The minimum direct gap, electron affinity and ionisation energy of 10 films with (11-20) faces were determined by PBEsol calculations in GPAW 26.7.0 and are presented below. The crystal structures entering these calculations had been optimized with PBE.

| crystal | crystal structure | film | minimum direct gap (eV) | electron affinity (eV) | ionisation energy (eV) |
|---|---|---|---|---|---|
| Si3Sn(11-20) | R3m | 8.1 Å, H-capped | 1.16 | 3.408 | 4.567 |
| GaBSb2(11-20) | R3m | 4.0 Å | 1.09 | 3.945 | 4.916 |
| TlBiSe2(11-20) | R-3m | 8.6 Å | 1.31 | 3.655 | 4.762 |
| GaInAs2(11-20) | R3m | 6.3 Å | 0.72 | 4.611 | 5.030 |
| Cd2Hg2SeS3(11-20) | P3m1 | 4.3 Å | 1.91 | 3.922 | 5.827 |
| GaAlSb2(11-20) | R3m | 8.8 Å | 0.99 | 4.057 | 4.758 |
| GaInSbP(11-20) | R3m | 6.4 Å | 0.31 | 4.619 | 4.854 |
| BeTe(11-20) | wurtzite | 14.0 Å | 2.24 | 3.257 | 5.318 |
| AlN(11-20) | – | 8 Å, Al at the surface | 2.69 | 3.018 | 5.712 |
| Bi2SbAs(11-20) | – | 9 Å, As at the surface | 0.25 | 4.184 | 4.409 |

A larger electron affinity is, for the most part, accompanied by a smaller minimum direct gap. A counterexample is given by Cd2Hg2SeS3(11-20) and Si3Sn(11-20). With an electron affinity of 3.922 eV, Cd2Hg2SeS3(11-20) exceeds Si3Sn(11-20) (3.408 eV) in this respect, but its minimum direct gap, 1.91 eV, is larger than the 1.16 eV found for Si3Sn(11-20). Among the crystals considered, GaInSbP(11-20) has the largest electron affinity (4.619 eV), while AlN(11-20) has the smallest (3.018 eV).